## The transverse speed of sound, longitudinal speed of sound and elastic constant C44 of crystals that contain phosphorus

The table lists the transverse speed of sound, longitudinal speed of sound and elastic constant C44 of 7 crystals that contain phosphorus. All values were calculated with PBE+D3(BJ) in Quantum ESPRESSO 7.5.

```
crystal            transverse speed of sound (km/s)  longitudinal speed of sound (km/s)  C44 (GPa)
P2Se3 (R-3m)                                    2.6                                 4.3      25.11
In2AsP (P-4m2)                                  2.3                                 4.3      37.35
InP (zinc blende)                               2.6                                 4.8      42.44
Ga2AsP (P-4m2)                                  3.2                                 5.4      60.44
GaBP2 (R3m)                                     4.6                                 7.6      73.33
Al2PN (R3m)                                     4.6                                 8.3      51.50
AlBPN (R3m)                                     6.3                                10.5      84.98
```

Crystals with a higher longitudinal speed of sound mostly have a higher elastic constant C44 as well. This is a tendency, not a strict rule. One exception is Al2PN against Ga2AsP. Al2PN has the higher longitudinal speed of sound (8.3 km/s against 5.4 km/s). Yet its elastic constant C44 is lower: 51.50 GPa against 60.44 GPa. AlBPN has the highest elastic constant C44 here, 84.98 GPa. P2Se3 has the lowest, 25.11 GPa.